The following entries cover 7 crystals that contain thorium. Their volume per atom and formation energy are calculated values, obtained with SevenNet-l3i5 in SevenNet 0.13.0.

| crystal | structure | volume per atom (Å³) | formation energy (eV/atom) |
|---|---|---|---|
| Th2In | I4/mcm | 30.8 | -0.189 |
| Th5Bi3 | P6_3/mcm | 31.4 | -0.437 |
| ThAl2 | P6/mmm | 23.4 | -0.467 |
| Th3Ge2 | P4/mbm | 26.8 | -0.703 |
| ThLaPt4Si4 | Cmmm | 18.4 | -1.048 |
| Th4AsP3Te4 | I-42m | 26.7 | -1.189 |
| ThO2 | fluorite | 14.8 | -3.896 |

No crystal in the table exceeds the formation energy of Th2In, which is -0.189 eV/atom, and none falls below that of ThO2, which is -3.896 eV/atom. Crystals with a larger volume per atom tend to have a higher formation energy as well, although the relation is not strict. One exception is Th5Bi3: its volume per atom of 31.4 Å³ is larger than the 30.8 Å³ of Th2In, but its formation energy, -0.437 eV/atom, is lower than that of Th2In, -0.189 eV/atom.